## The band gaps of crystals of space group C2/m

Below you will find 9 crystals of space group C2/m. Their band gaps were calculated with PBE+D3(BJ), and Quantum ESPRESSO was the program used. The mean atomic mass in the table is not a calculated result. It follows directly from the chemical formula.

| crystal | band gap (eV) | mean atomic mass (u) |
|---|---|---|
| MgZnS10 | 0.84 | 34.19 |
| Bi4P3Cl3 | 0.00 | 103.52 |
| MgCdS10 | 0.66 | 38.11 |
| Sb2Te3 | 0.00 | 125.26 |
| CdSbSe3 | 0.42 | 94.22 |
| BiSbTe3 | 0.00 | 142.71 |
| MgHgS10 | 0.16 | 45.46 |
| Sb2Te2S | 0.00 | 106.16 |
| GeP | 0.32 | 51.80 |

A clear trend appears in MgZnS10 0.84 eV, MgCdS10 0.66 eV, MgHgS10 0.16 eV. Going down the group for the one element that changes, the band gap goes down at every step. As a general pattern, the band gap tends to be smaller where the mean atomic mass is higher. Some crystals may not follow it. Not every pair follows it. Compare CdSbSe3 and MgHgS10: the mean atomic mass of CdSbSe3 is 94.22 u, that of MgHgS10 is 45.46 u, but for the band gap we find 0.42 eV for CdSbSe3 and 0.16 eV for MgHgS10, so the band gap of CdSbSe3 is larger. Remember that band gaps from PBE+D3(BJ) tend to be smaller than measured band gaps.